Here we summarize PBE calculations in GPAW 26.7.0 of the maximum atomic spin moments for 12 crystals that contain vanadium. Note that the mean atomic mass comes from the formula alone, not from the calculations.

| crystal | max. spin moment of an atom (μB) | mean atomic mass (u) |
|---|---|---|
| SrVZnO4 (I4mm) | 0.680 | 38 |
| V4GaNi4Si3 (P-43m) | 0.743 | 49 |
| VN (zinc blende) | 0.783 | 32 |
| HfVN2 (P-3m1) | 0.963 | 64 |
| HfTiV2O8 (P2) | 1.059 | 38 |
| Ti2VWO8 (Pmmm) | 1.254 | 38 |
| VFe2Sn (I4/mmm) | 1.455 | 70 |
| NbVO4 (P-42_1m) | 1.651 | 35 |
| TaNbV2O8 (Imm2) | 1.693 | 42 |
| TaVO4 (Cmc2_1) | 1.837 | 49 |
| VCrSe2 (C2/m) | 3.202 | 65 |
| VMnO3 (R-3) | 3.996 | 31 |

We see no clear trend linking the mean atomic mass to the maximum atomic spin moment in this set. The maximum atomic spin moment is largest for VMnO3, with 3.996 μB, and smallest for SrVZnO4, with 0.680 μB.